Lattice parameter a and density across crystals with the fcc structure

The lattice parameter a and density shown below for 8 crystals with the fcc structure were calculated with r2SCAN+D3(BJ), with every run done in VASP.

```
crystal,a (Å),density (g/cm³)
Al,4.0,2.9
Os,3.8,22.6
Au,4.1,19.0
Re,3.9,21.1
W,4.0,19.0
Tc,3.8,11.4
Ba,6.4,3.4
K,6.7,0.9
```

In this set, a larger lattice parameter a generally comes with a lower density, although the relation is not strict. The trend has exceptions. Au has a larger lattice parameter a than Al (4.1 Å against 4.0 Å), yet its density, 19.0 g/cm³, is higher than that of Al, 2.9 g/cm³.